Computed minimum optical phonon frequency, mean nearest-neighbour distance and maximum zone-centre phonon frequency without LO shift across crystals of three elements

This table gathers calculated values of minimum optical phonon frequency, mean nearest-neighbour distance and maximum zone-centre phonon frequency without LO shift for 15 crystals of three elements. The calculations used CHGNet 0.3.0 and were run in the chgnet package. The mean atomic mass is set by the formula, not by the calculations.

| crystal | min. optical phonon at Γ (cm⁻¹) | mean nearest-neighbour distance (Å) | max. phonon at Γ, no LO shift (cm⁻¹) | mean atomic mass (u) |
|---|---|---|---|---|
| ZnCdSe2 (P-4m2) | 37.97 | 2.546 | 157.8 | 83.9 |
| Ga3As2N (I-4m2) | 41.23 | 2.271 | 288.3 | 62.2 |
| MnIn2F4 (I4/mmm) | 27.47 | 2.209 | 378.9 | 51.5 |
| FeNi2O3 (P-3m1) | -49.28 | 2.129 | 379.4 | 36.9 |
| WSn3O8 (P2) | 79.25 | 2.022 | 487.0 | 55.7 |
| MgTaO3 (cubic perovskite) | -275.29 | 2.170 | 503.6 | 50.7 |
| SrTiO3 (P4mm) | 90.68 | 2.079 | 532.7 | 36.7 |
| ScGaN2 (R3m) | 100.25 | 2.003 | 554.3 | 35.7 |
| Ta2NbO6 (P-3m1) | 86.38 | 2.119 | 555.9 | 61.2 |
| LaAlO3 (cubic perovskite) | 90.01 | 2.064 | 643.7 | 42.8 |
| ScAl3C3 (P6_3/mmc) | 57.27 | 2.073 | 704.9 | 23.1 |
| Re2MoO9 (Cmmm) | -49.65 | 1.898 | 727.2 | 51.0 |
| Fe2SbO5 (I4_1/amd) | -410.02 | 1.956 | 737.9 | 39.2 |
| Ta2CoO6 (C2/m) | -157.62 | 1.897 | 804.6 | 57.4 |
| ZrMoO5 (I4mm) | -131.05 | 1.887 | 897.6 | 38.2 |

The mean nearest-neighbour distance and the maximum zone-centre phonon frequency without LO shift broadly move in opposite directions: where the mean nearest-neighbour distance is larger, the maximum zone-centre phonon frequency without LO shift is mostly lower. An exception appears for Ta2NbO6 and WSn3O8, where Ta2NbO6 has the larger mean nearest-neighbour distance (2.119 Å against 2.022 Å) but a higher maximum zone-centre phonon frequency without LO shift (555.9 cm⁻¹ against 487.0 cm⁻¹).

Likewise, ScAl3C3 combines a larger mean nearest-neighbour distance than ScGaN2 (2.073 Å compared with 2.003 Å) with a maximum zone-centre phonon frequency without LO shift that is higher (704.9 cm⁻¹ compared with 554.3 cm⁻¹). ZnCdSe2 shows the largest mean nearest-neighbour distance in the table, at 2.546 Å, while ZrMoO5 shows the smallest, at 1.887 Å.

In the phonon table, negative frequencies denote imaginary modes, which indicate that the structure is not stable in this form.